## Volume per atom and maximum zone-centre phonon frequency without LO shift across crystals that contain arsenic

We calculate the volume per atom and maximum zone-centre phonon frequency without LO shift of 6 crystals that contain arsenic with r2SCAN, using VASP 6.6.1, and collect the results in the table below. The mean atomic mass follows from the formula alone and is not a result of the calculations.

| crystal | structure | volume per atom (Å³) | mean atomic mass (u) | max. phonon at Γ, no LO shift (cm⁻¹) |
|---|---|---|---|---|
| AlInAs2 | P-3m1 | 20.704 | 72.91 | 267 |
| AlIn3As3P | P3m1 | 26.329 | 78.40 | 420 |
| In4SbAsP2 | P-4m2 | 28.616 | 89.74 | 309 |
| GaAlAs2 | P-3m1 | 18.681 | 61.64 | 285 |
| Ga2InSb2As | I-4m2 | 28.749 | 95.45 | 234 |
| GaBAsP | R3m | 16.962 | 46.61 | 716 |

The largest volume per atom belongs to Ga2InSb2As, with 28.749 Å³. At the other end, the volume per atom of GaBAsP is smallest, with 16.962 Å³. Without a single exception, the crystals stand in the same sequence by mean atomic mass and by volume per atom.